**Summary of band gap and maximum atomic spin moment for crystals that contain manganese**

Calculations with HSE06, carried out in VASP, provide the band gap and maximum atomic spin moment of the 12 crystals that contain manganese listed below. The calculations were performed on structures that had been relaxed beforehand with rev-vdW-DF2. The values of mean atomic mass were taken from the formulas and are not outputs of the calculations. The calculations say nothing about whether these crystals can be made, and some of them have so far existed only on paper.

```
crystal      structure  band gap (eV)  max. spin moment of an atom (μB)  mean atomic mass (u)
MnGeO3             R-3           1.04                               3.0                    35
MnCl2             C2/m           4.90                               4.6                    42
Mn2As3P2Cl3       P31m           0.00                               4.3                    50
MnCdCl4           P2/m           4.26                               4.6                    52
MnSeS             P2/m           0.00                               3.5                    55
MnPtS4            P2/m           0.00                               3.5                    63
Mn2TeSeS2           Pm           0.00                               3.6                    63
MnPSe3             R-3           2.15                               4.5                    65
BaMnAsCl            Cm           1.73                               4.4                    76
MnPTe3            C2/m           0.00                               3.8                    94
MnI2              C2/m           3.35                               4.5                   103
MnTe2             Pa-3           0.00                               4.1                   103
```

The data indicate that band gap and maximum atomic spin moment tend to increase together. A larger band gap is mostly accompanied by a larger maximum atomic spin moment. The tendency is not followed by MnGeO3 and Mn2As3P2Cl3. Here MnGeO3 has the larger band gap, 1.04 eV compared with 0.00 eV, while its maximum atomic spin moment of 3.0 μB is smaller than the value of 4.3 μB for Mn2As3P2Cl3. For the 3 crystals in the table that contain sulfur, the mean maximum atomic spin moment amounts to 3.5 μB. The remaining crystals average 4.2 μB.